**Calculated band gaps: crystals that contain tin**

The band gaps in the following table are calculated values. They were obtained with PW91 in SIESTA for 13 crystals that contain tin. Before these calculations, the structures had been relaxed with another method, PBE. Keep in mind that the mean atomic mass is given by the formula. It is not an output of the calculations. Calculations of this kind do not tell us whether all of these crystals can be made. Some of them exist only on paper.

| crystal | structure | band gap (eV) | mean atomic mass (u) |
|---|---|---|---|
| Si2SnO6 | C222 | 3.16 | 30.1 |
| GeSnO4 | Cmmm | 0.38 | 42.6 |
| Si5Sn | P2/m | 0.00 | 43.2 |
| GeSn3O8 | Pmmm | 0.28 | 46.4 |
| Ge3SnC4 | R-3m | 0.23 | 48.1 |
| Fe2SnPbO6 | R3 | 0.56 | 53.4 |
| Ba2TiSnO6 | P4/mmm | 1.51 | 53.7 |
| HfSn3O8 | Pmmm | 1.14 | 55.2 |
| BaSnO3 | cubic perovskite | 0.16 | 60.8 |
| BaSrHfSnO6 | F-43m | 3.64 | 61.8 |
| SrSnBi2O6 | R32 | 0.70 | 72.0 |
| Ni3Sn2 | Pnma | 0.00 | 82.7 |
| Ge3Sn | P-3m1 | 0.00 | 84.1 |

The mean atomic mass is practically the same for BaSnO3 (60.8 u) and for BaSrHfSnO6 (61.8 u). Even so, the band gap of BaSnO3 is 0.16 eV and that of BaSrHfSnO6 is 3.64 eV. The band gap does not follow the mean atomic mass in any clear way here. On average, the band gap is 1.28 eV for the 9 crystals that contain oxygen. For the remaining crystals it is 0.06 eV.